# Crystals of two elements: maximum zone-centre phonon frequency without LO shift, minimum optical phonon frequency and mean nearest-neighbour distance

Let's look at 8 crystals of two elements. We use GPAW 26.7.0 with LDA to calculate their maximum zone-centre phonon frequency without LO shift, minimum optical phonon frequency and mean nearest-neighbour distance, and the table sums them up.

| crystal | structure | max. phonon at Γ, no LO shift (cm⁻¹) | min. optical phonon at Γ (cm⁻¹) | mean nearest-neighbour distance (Å) |
|---|---|---|---|---|
| HfTe2 | CdI2 type | 187 | 106 | 2.8337 |
| CdP4 | P2_1/c | 472 | 33 | 2.2575 |
| RuGe | P2_13 | 306 | 119 | 2.4295 |
| TaS2 | CdI2 type | 378 | 227 | 2.4430 |
| Ga2Pd | antifluorite | 187 | 168 | 2.5284 |
| LaHg2 | P6/mmm | 123 | 51 | 3.0216 |
| CoCu2 | fluorite | 272 | 186 | 2.3176 |
| AgW3 | Fm-3m | 168 | 97 | 2.7238 |

When the mean nearest-neighbour distance goes up, the maximum zone-centre phonon frequency without LO shift mostly goes down. One exception shows up with TaS2 and CoCu2: TaS2 has the larger mean nearest-neighbour distance (2.4430 Å against 2.3176 Å), and still its maximum zone-centre phonon frequency without LO shift is higher, 378 cm⁻¹ against 272 cm⁻¹. LaHg2 has the largest mean nearest-neighbour distance in the table, 3.0216 Å, and CdP4 has the smallest, 2.2575 Å.